## Calculated maximum zone-centre phonon frequency without LO shift, minimum optical phonon frequency and lattice parameter a of crystals of space group P-4m2 that contain tellurium

The maximum zone-centre phonon frequency without LO shift, minimum optical phonon frequency and lattice parameter a listed here for 6 crystals of space group P-4m2 that contain tellurium are calculated values. We obtained them with PBEsol in SIESTA. The mean atomic mass is included for reference. It follows from the formula and involves no calculation of the crystal.

| crystal | max. phonon at Γ, no LO shift (cm⁻¹) | min. optical phonon at Γ (cm⁻¹) | mean atomic mass (u) | a (Å) |
|---|---|---|---|---|
| ZnCdTe2 | 189.88 | 43 | 108 | 4.4114 |
| Zn2TeSe | 209.25 | 53 | 84 | 4.1879 |
| NaCuHgTe2 | 244.58 | 19 | 108 | 4.5306 |
| Cd2TeSe | 175.71 | 38 | 108 | 4.4804 |
| Pb2TeSe | 125.07 | 13 | 155 | 4.9981 |
| Hg2TeSe | 159.18 | 14 | 152 | 4.5208 |

The minimum optical phonon frequency and the lattice parameter a mostly move in opposite directions: a higher minimum optical phonon frequency usually comes with a smaller lattice parameter a. NaCuHgTe2 and Hg2TeSe are an example where the tendency fails: the minimum optical phonon frequency of NaCuHgTe2 is higher (19 cm⁻¹ against 14 cm⁻¹), and still its lattice parameter a, 4.5306 Å, is larger than the 4.5208 Å found for Hg2TeSe. The lattice parameter a increases steadily as one element moves down its group of the periodic table: Zn2TeSe 4.1879 Å, Cd2TeSe 4.4804 Å, Hg2TeSe 4.5208 Å. The lattice parameter a ranges from 4.1879 Å for Zn2TeSe to 4.9981 Å for Pb2TeSe.